The table below contains 18 crystals of four elements, together with their minimum direct gap and effective hole mass as calculated in VASP with MS2. The crystal structures had been relaxed with r2SCAN before these calculations.

```
crystal              minimum direct gap (eV)  hole mass (mₑ)
YScBN3 (C2/m)                            0.9             1.2
Ga2BAsP2 (I-4m2)                         0.9             0.2
Cs2Sn2Br3Cl3 (Pmm2)                      1.0             0.1
AlAgSnTe4 (I-4)                          1.1             0.3
MgPbSeS (P-6m2)                          1.3             0.3
AlGa2In2P5 (R3m)                         1.3             0.3
NaLiB2C2 (P-6m2)                         1.4             1.3
LaHfNO2 (Pmma)                           1.5             0.6
Mg2GeSnS6 (R3)                           1.7             0.8
Cs2Pb2Br3Cl3 (Pmm2)                      2.0             0.2
RbSn2Sb3O12 (R-3)                        2.2             6.2
ZrHf2GeO8 (C2/m)                         2.7             2.0
RbSn2N3O12 (R-3)                         3.2             2.8
ZrHfGe2O8 (Pm)                           4.4             2.3
Li4TiCO6 (C2)                            4.6             2.0
Zr2SiGeO8 (I-4)                          4.6             1.5
La2YAlO6 (R-3)                           4.7             1.5
Rb2KAsF6 (Fm-3m)                         4.8             2.1
```

The mean minimum direct gap is 3.5 eV for the 8 crystals that contain oxygen and 1.6 eV for the others. The minimum direct gap broadly follows the effective hole mass: where the effective hole mass is larger, the minimum direct gap is mostly larger too. One exception concerns YScBN3 and Cs2Pb2Br3Cl3. The effective hole mass is larger for YScBN3 (1.2 mₑ) than for Cs2Pb2Br3Cl3 (0.2 mₑ), while the minimum direct gap of YScBN3, at 0.9 eV, is smaller than that of Cs2Pb2Br3Cl3, at 2.0 eV.